Using SevenNet-l3i5+D3(BJ) in SevenNet, we calculated the lattice parameter a and density of 6 crystals of space group I-42m that contain selenium, and the results are collected in the table below. Unlike the other columns, the mean atomic mass was not calculated but simply read off the chemical formula.

<table>
<tr><th>crystal</th><th>a (Å)</th><th>mean atomic mass (u)</th><th>density (g/cm³)</th></tr>
<tr><td>CdAu2GeSe4</td><td>6.0020</td><td>111.86</td><td>7.046</td></tr>
<tr><td>ZrHf2TiSe8</td><td>6.4538</td><td>93.99</td><td>6.755</td></tr>
<tr><td>ZnCd3Se4</td><td>6.4978</td><td>89.81</td><td>6.105</td></tr>
<tr><td>CdAg2GeSe4</td><td>5.8813</td><td>89.58</td><td>5.677</td></tr>
<tr><td>CdCu2GeSe4</td><td>5.7690</td><td>78.50</td><td>5.696</td></tr>
<tr><td>Li2CdGeSe4</td><td>5.8233</td><td>64.35</td><td>4.464</td></tr>
</table>

No crystal in the table has a lattice parameter a above that of ZnCd3Se4, which comes to 6.4978 Å, and none falls below that of CdCu2GeSe4, at 5.7690 Å. As a loose trend, the lattice parameter a is larger in those crystals whose mean atomic mass is higher. One pair that breaks the pattern is CdAu2GeSe4 and ZnCd3Se4. Although CdAu2GeSe4 has a higher mean atomic mass (111.86 u, compared with 89.81 u for ZnCd3Se4), its lattice parameter a is smaller (6.0020 Å, compared with 6.4978 Å). The series CdCu2GeSe4 5.7690 Å, CdAg2GeSe4 5.8813 Å, CdAu2GeSe4 6.0020 Å shows the lattice parameter a increasing steadily as one element is swapped for the next one down its group.